**Maximum gap near the Fermi level and distance to the site's neighbours of point defects in crystals that contain silicon**

Here we collect 14 point defects in crystals that contain silicon. For each, the maximum gap near the Fermi level and distance to the site's neighbours were calculated with PBEsol, using the unnamed code.

| crystal | crystal structure | defect | max. gap near the Fermi level (eV) | mean distance to neighbours (Å) |
|---|---|---|---|---|
| Si2Ge | P3m1 | P-doped, cell of 54 atoms | 0.39 | 2.36 |
| Ni2SiO4 | spinel | Cl-doped, cell of 28 atoms | 0.51 | 2.14 |
| Mg2SiGeN4 | Pc | Ga-doped, cell of 32 atoms | 3.15 | 1.92 |
| SiO2 | P4_2/mnm | P-doped, cell of 24 atoms | 2.67 | 1.85 |
| ZnSiO3 | Ibam | Mg-doped, cell of 40 atoms | 3.56 | 1.93 |
| ZnAg2SiO4 | Pc | Cl-doped, cell of 32 atoms | 0.39 | 2.21 |
| SiS2 | – | 6.25% Ga, sheet | 1.14 | 2.41 |
| CdSiAs2 | I-42d | 10% Ga | 0.45 | 2.52 |
| SiGe4SnN8 | I-4 | In-doped, cell of 28 atoms | 1.22 | 2.10 |
| BaSi2 | Pnma | O-doped, cell of 24 atoms | 0.59 | 1.95 |
| Cu2HgSiTe4 | I-42m | Sb-doped, cell of 40 atoms | 0.27 | 2.85 |
| Si9Ge | Cm | 5.56% B | 0.28 | 2.05 |
| SnSiO4 | C222_1 | Ga-doped, cell of 24 atoms | 3.01 | 1.83 |
| SiC | P3m1 | Te-doped, cell of 40 atoms | 1.26 | 2.13 |

There is a general tendency for the maximum gap near the Fermi level to be smaller in crystals whose distance to the site's neighbours is larger. Not every pair follows this. Although SiS2 with 6.25% Ga has a larger distance to the site's neighbours than Si9Ge with 5.56% B (2.41 Å against 2.05 Å), its maximum gap near the Fermi level is larger (1.14 eV against 0.28 eV).